For 6 crystals of three elements, the table gives the volume per atom and elastic constant C44 obtained from LDA calculations in GPAW. With LDA, calculated volumes tend to be slightly too small, so the densities come out slightly too high.

| crystal | structure | volume per atom (Å³) | C44 (GPa) |
|---|---|---|---|
| NbCo2Rh | P4/mmm | 12.20 | 197 |
| NbRhIr2 | P4/mmm | 14.19 | 253 |
| Zn2CdS3 | I-4m2 | 20.10 | 40 |
| GaAlAs2 | P3m1 | 22.35 | 33 |
| KAuCl4 | I4/mcm | 25.81 | 1 |
| In4SbAs3 | P-43m | 28.64 | 34 |

In general, a higher elastic constant C44 goes with a smaller volume per atom in this table. Compare NbRhIr2 and NbCo2Rh. Although the elastic constant C44 of NbRhIr2 is higher (253 GPa against 197 GPa), its volume per atom (14.19 Å³) is larger than the 12.20 Å³ of NbCo2Rh. Among these crystals, In4SbAs3 has the largest volume per atom, at 28.64 Å³, while NbCo2Rh has the smallest, at 12.20 Å³.